# Volume per atom and density of crystals of space group Cmcm from calculation

Using VASP with PBE, we calculated the volume per atom and density of 17 crystals of space group Cmcm, and the results are collected in the table. Values of mean atomic mass follow from the formula alone. Volumes from PBE are usually slightly larger than measured ones, which makes densities slightly too low.

| crystal | volume per atom (Å³) | mean atomic mass (u) | density (g/cm³) |
|---|---|---|---|
| HgTe | 30.33 | 164.1 | 8.98 |
| BiP | 26.29 | 120.0 | 7.58 |
| InSb | 30.48 | 118.3 | 6.45 |
| CaAuRu2 | 19.23 | 109.8 | 9.48 |
| Ag | 17.83 | 107.9 | 10.05 |
| Sn2As | 26.59 | 104.1 | 6.50 |
| InAs | 24.16 | 94.9 | 6.52 |
| Zr | 23.38 | 91.2 | 6.48 |
| Sn3Se2S | 26.97 | 91.0 | 5.60 |
| Sr | 55.45 | 87.6 | 2.62 |
| TaBi2O5 | 16.62 | 84.9 | 8.48 |
| La2Zn5Si | 20.67 | 79.1 | 6.35 |
| Se | 29.19 | 79.0 | 4.49 |
| InP | 22.54 | 72.9 | 5.37 |
| Si2F | 13.75 | 25.1 | 3.03 |
| SiC | 10.12 | 20.0 | 3.29 |
| MgC | 10.32 | 18.2 | 2.92 |

Ag has the highest density in the table, at 10.05 g/cm³, and Sr the lowest, at 2.62 g/cm³. In general, a higher mean atomic mass goes with a higher density in this table. Consider InSb and TaBi2O5. Although the mean atomic mass of InSb is higher (118.3 u against 84.9 u), its density is lower: 6.45 g/cm³ against 8.48 g/cm³. For InSb, the heavier atoms do not make it the denser crystal. Each atom occupies 30.48 Å³, compared with 16.62 Å³ for TaBi2O5, and density is mean atomic mass divided by volume per atom. That settles which of the two is less dense. Also against the trend: Sr has a higher mean atomic mass than InP (87.6 u vs. 72.9 u) but a lower density (2.62 g/cm³ vs. 5.37 g/cm³). Sr is the less dense of the two even though its atoms are heavier. They take up more room: 55.45 Å³ per atom against 22.54 Å³ for InP. Density is mean atomic mass over volume per atom, so the larger volume outweighs the extra mass. No monotonic trend in density appears down the group: InP 5.37 g/cm³, InAs 6.52 g/cm³, InSb 6.45 g/cm³.